Here we look at 12 point defects in crystals that contain tin. For each of them the table gives the substitution energy, change in volume per atom and distance to the site's neighbours, calculated with PET-OMat-S in UPET.

```
crystal     crystal structure                      defect  substitution energy (eV)  change in volume (%)  mean distance to neighbours (Å)
SnSiO4                P-42_1m  Bi-doped, cell of 24 atoms                      3.17                 3.634                            2.194
ZnCdSnO4                 Pmma  Sb-doped, cell of 28 atoms                      1.01                 0.810                            2.085
RbSn2AsBr2              P-6m2  Cl-doped, cell of 24 atoms                     −0.43                −0.907                            3.306
Si5Sn                   P-3m1  In-doped, cell of 36 atoms                      0.83                 1.189                            2.681
Zr2SiSnO8               I-4m2  Ga-doped, cell of 48 atoms                      4.50                 1.269                            1.856
Nb2FePtSn2              I-42d  Tl-doped, cell of 24 atoms                      1.49                 0.490                            2.920
Si2SnO6                    C2  In-doped, cell of 36 atoms                      1.63                 0.149                            2.042
Ge7Sn                    Pmm2  Sb-doped, cell of 32 atoms                      0.22                 0.476                            2.694
Si5SnC6                    Pm  Ga-doped, cell of 24 atoms                      2.02                 1.703                            2.034
BaSnO3       cubic perovskite  Ti-doped, cell of 40 atoms                     −4.44                −1.357                            2.024
GeSnO4                   Cmmm  In-doped, cell of 24 atoms                      1.91                 4.775                            2.152
Zr4CdSnC2               P-6m2  Bi-doped, cell of 32 atoms                      0.61                 0.354                            3.249
```

If we compare the change in volume per atom with the substitution energy, we see a general tendency for a larger change in volume per atom to come with a higher substitution energy. An exception is In-doped Si5Sn. Its change in volume per atom (1.189 %) is larger than that of In-doped Si2SnO6 (0.149 %), while its substitution energy (0.83 eV) is lower than that of In-doped Si2SnO6 (1.63 eV). If we take the 5 crystals that contain silicon, their mean substitution energy is 2.43 eV. For the remaining crystals it is 0.05 eV. Each defect is neutral, and its energy is calculated for an exchange of atoms with the pure elements.